The following table contains calculated values of band gap and volume per atom for 10 crystals of three elements. The calculations were carried out in VASP with HSEsol.

\begin{tabular}{lrrr}
\hline
crystal & structure & band gap (eV) & volume per atom (Å³) \\
\hline
AlGaO3 & R3c & 6.0 & 8.9 \\
CaMg3Se4 & Cm & 3.4 & 27.8 \\
MgCdTe2 & Pmc2\_1 & 2.4 & 33.5 \\
ZnCdTe2 & Pmc2\_1 & 1.8 & 30.8 \\
CdSnP2 & I-42d & 1.2 & 24.8 \\
CsNa2Bi & Heusler & 0.6 & 33.3 \\
MgAuSb & half-Heusler & 0.0 & 22.0 \\
Hg2SeS & P-4m2 & 0.0 & 26.8 \\
Al2TeS & P4/mmm & 0.0 & 20.7 \\
CoSiGe & half-Heusler & 0.0 & 13.0 \\
\hline
\end{tabular}

The smallest volume per atom in this set, 8.9 Å³, belongs to AlGaO3, and the largest volume per atom, 33.5 Å³, belongs to MgCdTe2. If the band gap and the volume per atom of the crystals are compared, no clear pattern is found. The 3 crystals that contain cadmium have a mean volume per atom of 29.7 Å³. For the others, a mean of 21.8 Å³ is found.